Table contents: outward shift of the neighbours, defect formation energy and maximum shift of a host atom of 16 point defects in crystals that contain phosphorus, from PBEsol calculations performed with VASP 6.6.1.

```
crystal      crystal structure                                                            defect  mean outward shift of neighbours (Å)  defect formation energy (eV)  max. shift of a host atom (Å)
AlGaB2P4                  P3m1                  Al-on-B antisite (site 1 of 2), cell of 32 atoms                                 0.222                        -0.566                           0.30
Ga3In2Sb2P3                R3m        P-on-Sb antisite (next to 3 Ga and 1 In), cell of 30 atoms                                -0.204                        -0.524                           0.28
AlGaSbP                   P3m1                                Sb-on-P antisite, cell of 36 atoms                                 0.202                         0.397                           0.24
B2PN                       R3m                                 B-on-P antisite, cell of 52 atoms                                -0.160                         0.505                           0.17
Al3In3AsP5                P3m1                 In-on-Al antisite (site 3 of 3), cell of 36 atoms                                 0.140                         0.535                           0.17
Ta2WMoP4                    Cm                 Mo-on-Ta antisite (site 1 of 2), cell of 24 atoms                                -0.023                         0.557                           0.03
Ga2InBiP2                 P3m1        Bi-on-Ga antisite (next to 3 Bi and 1 P), cell of 24 atoms                                 0.279                         1.131                           1.59
TiOsP                    P-62m               P vacancy (next to 6 Os and 3 Ti), cell of 26 atoms                                -0.138                         1.858                           0.27
Al4Ga2As5P                P3m1                 As-on-Ga antisite (site 1 of 2), cell of 36 atoms                                 0.132                         2.011                           0.20
Al2SbP                     R3m                               Al-on-Sb antisite, cell of 28 atoms                                -0.108                         2.082                           0.23
GaIn2SbP2                 P3m1        Sb-on-Ga antisite (next to 1 P and 3 Sb), cell of 36 atoms                                 0.345                         2.099                           1.21
Ga4As3P                  P-43m                                Ga-on-P antisite, cell of 32 atoms                                 0.052                         2.224                           0.05
Sc3Al3Ga2P8               Cmm2  Ga-on-P antisite (next to 2 Al, 1 Ga and 1 Sc), cell of 32 atoms                                -0.012                         2.578                           0.56
AlGa3P4                  P-43m                                P-on-Ga antisite, cell of 32 atoms                                 0.038                         2.665                           0.04
Al2Ga3AsP4                  Cm                  Ga-on-P antisite (site 3 of 4), cell of 30 atoms                                 0.083                         3.321                           0.13
GaAlP2                      Cm                         P vacancy (site 2 of 4), cell of 31 atoms                                -0.240                         3.745                           0.32
```

Among the listed crystals, defect formation energy is highest for the P vacancy in GaAlP2 (3.745 eV) and lowest for the Al-on-B antisite in AlGaB2P4 (-0.566 eV). Within this table, defect formation energy does not follow outward shift of the neighbours in any evident way. All defects are neutral, and their energies refer to exchange of atoms with the pure elements.